**Point defects in crystals that contain zirconium: substitution energy and distance to the site's neighbours**

This covers 12 point defects in crystals that contain zirconium. For each one the table gives substitution energy and distance to the site's neighbours, calculated with PET-MAD-S 1.6 in UPET.

```
crystal   crystal structure                             defect  substitution energy (eV)  mean distance to neighbours (Å)
Zr3HfSe8                  –  Cl-doped, sheet, cell of 36 atoms                      −0.7                            2.844
ZrSiS                P4/nmm         Cl-doped, cell of 24 atoms                       0.5                            2.776
ZrTe                WC type          S-doped, cell of 36 atoms                      −1.0                            2.774
ZrHfSbAs             P6_3mc         Ti-doped, cell of 32 atoms                       0.7                            2.754
ZrSnSe4                   –  Ga-doped, sheet, cell of 36 atoms                       0.4                            2.712
ZrHf2C3               P-3m1         Cl-doped, cell of 24 atoms                       0.0                            2.515
ZrTiN2                 R-3m         Pb-doped, cell of 28 atoms                       7.3                            2.420
Zr3VC4                Pm-3m         Mo-doped, cell of 32 atoms                       0.4                            2.339
ZrHf2N2                 R3m          H-doped, cell of 35 atoms                       3.7                            2.338
Zr2HfCN2              P-3m1          B-doped, cell of 24 atoms                       1.0                            2.322
ZrTiC2                 R-3m         Hf-doped, cell of 28 atoms                      −0.3                            2.303
ZrN               rock salt         Hf-doped, cell of 32 atoms                       0.1                            2.261
```

Pb-doped ZrTiN2 has the highest substitution energy, at 7.3 eV. S-doped ZrTe has the lowest, at −1.0 eV. Distance to the site's neighbours and substitution energy don't seem related here. Neither one tells you much about the other.

The defects are neutral. Their energies are for atoms exchanged with the pure elements.